# Crystals that contain barium and their Grüneisen parameter, elastic constant C13, transverse speed of sound and entropy at 298 K

The table below lists the Grüneisen parameter, elastic constant C13, transverse speed of sound and entropy at 298 K of 14 crystals that contain barium. All values were calculated with PET-OMAD-S in UPET 0.3.1.

| crystal | structure | Grüneisen parameter at 300 K | C13 (GPa) | transverse speed of sound (km/s) | entropy at 298 K (J/(K·mol of atoms)) |
|---|---|---|---|---|---|
| BaAl4 | I4/mmm | 1.7 | 33.5 | 2.7 | 32.4 |
| BaO2 | I4/mmm | 2.7 | 35.8 | 2.6 | 30.2 |
| BaZrO3 | I4/mcm | 1.7 | 88.9 | 3.4 | 25.9 |
| Ba2HfO4 | I4/mmm | 1.5 | 65.5 | 2.8 | 29.5 |
| Ba2PI | R-3m | 1.3 | 17.9 | 1.7 | 48.0 |
| BaS3 | P-42_1m | 1.6 | 23.2 | 2.4 | 34.0 |
| BaGe2 | CdI2 type | 1.7 | 30.9 | 2.2 | 41.3 |
| BaGaSnH | P3m1 | 1.3 | 24.8 | 2.1 | 34.0 |
| BaO | NiAs type | 1.9 | 30.8 | 2.1 | 34.2 |
| Ba2WMoO8 | I-4 | 1.2 | 41.8 | 2.1 | 26.0 |
| BaPdAs | P-6m2 | 1.9 | 34.8 | 1.6 | 45.0 |
| BaNaP | P-62m | 1.1 | 22.5 | 2.2 | 38.6 |
| BaMg2 | P6_3/mmc | 1.6 | 13.7 | 1.8 | 43.6 |
| BaAgBi | P6_3/mmc | 1.8 | 19.9 | 1.7 | 52.7 |

Of the crystals in the table, BaZrO3 had the highest elastic constant C13, at 88.9 GPa, and BaMg2 the lowest, at 13.7 GPa. Crystals with a higher elastic constant C13 generally had a lower entropy at 298 K. A comparison of BaPdAs and BaS3 gave a contrary result: BaPdAs had a higher elastic constant C13 (34.8 GPa, against 23.2 GPa for BaS3), but its entropy at 298 K was higher (45.0 J/(K·mol of atoms), against 34.0 J/(K·mol of atoms)).